Computed surface energy and work function for films with (100) faces that contain aluminium

In this table, 11 films with (100) faces that contain aluminium appear with their surface energy and work function. None of the numbers were measured. All were calculated with LDA in Quantum ESPRESSO 7.5.

```
crystal          crystal structure    film  surface energy (J/m²)  work function (eV)
Al2GaAsN2(100)               I-4m2  10.1 Å                  0.926                 3.9
SrAlAg2Sb(100)                I4mm   6.7 Å                  0.954                 3.8
CaZrAl2Pb2(100)               I4mm   8.5 Å                  1.038                 3.8
Al2Cu(100)                  I4/mcm   5.9 Å                  1.538                 4.7
Al4CuPt(100)                  I422   9.1 Å                  1.575                 4.3
TiNb2Al9(100)                 C2/m  13.6 Å                  1.927                 4.5
TaAl2Ni(100)                 I-4m2   3.7 Å                  1.962                 4.2
TiTaAl4(100)                  P2/m  18.1 Å                  1.998                 4.3
TiAl3(100)                  I4/mmm   3.8 Å                  2.020                 4.4
Ta2NbAl9(100)                 C2/m   8.5 Å                  2.529                 4.4
NbAlO4(100)                   Cmmm   9.5 Å                  2.624                 6.9
```

At the top end of the surface energy range stands NbAlO4(100) with 2.624 J/m². The bottom end is Al2GaAsN2(100) with 0.926 J/m². Sorting by surface energy brings out a trend: the work function is mostly larger where the surface energy is higher, even if not in every case. Against this tendency, TiTaAl4(100) has a higher surface energy than Al2Cu(100) (1.998 J/m² against 1.538 J/m²) but a smaller work function (4.3 eV against 4.7 eV). Of the entries, 3 contain niobium. Their mean surface energy is 2.360 J/m², while the remaining crystals average 1.501 J/m².